How crystals that contain lithium compare in elastic constant C13, heat capacity at 300 K and maximum zone-centre phonon frequency without LO shift

Here are 9 crystals that contain lithium with their elastic constant C13, heat capacity at 300 K and maximum zone-centre phonon frequency without LO shift. Every value comes from a PET-OMAD-S calculation run in UPET 0.3.1.

| crystal | structure | C13 (GPa) | isobaric heat capacity at 300 K (J/(K·mol of atoms)) | max. phonon at Γ, no LO shift (cm⁻¹) |
|---|---|---|---|---|
| Li3Ga2 | R-3m | 6.87 | 22.9 | 392.9 |
| LiNO3 | R-3c | 13.31 | 16.7 | 1384.5 |
| RbLiSe | P4/nmm | 14.60 | 24.2 | 347.0 |
| KLiSe | P4/nmm | 16.54 | 24.0 | 362.4 |
| KLiS | P4/nmm | 19.63 | 23.4 | 398.6 |
| LiInTe2 | I-42d | 21.79 | 23.7 | 330.6 |
| Li2ZnSnS4 | I-42m | 32.82 | 22.0 | 386.8 |
| LiRhO2 | R-3m | 71.68 | 19.8 | 504.8 |
| LiNi2P2 | I4/mmm | 96.57 | 22.3 | 481.7 |

- No crystal in the table exceeds the heat capacity at 300 K of RbLiSe, at 24.2 J/(K·mol of atoms), and none falls below that of LiNO3, at 16.7 J/(K·mol of atoms).
- Here maximum zone-centre phonon frequency without LO shift and heat capacity at 300 K pull in opposite directions. Where the maximum zone-centre phonon frequency without LO shift is higher, the heat capacity at 300 K is usually lower.
- The trend does not hold for KLiS and Li2ZnSnS4. With 398.6 cm⁻¹ against 386.8 cm⁻¹, KLiS is the one whose maximum zone-centre phonon frequency without LO shift is higher, but its heat capacity at 300 K is higher (23.4 J/(K·mol of atoms) against 22.0 J/(K·mol of atoms)).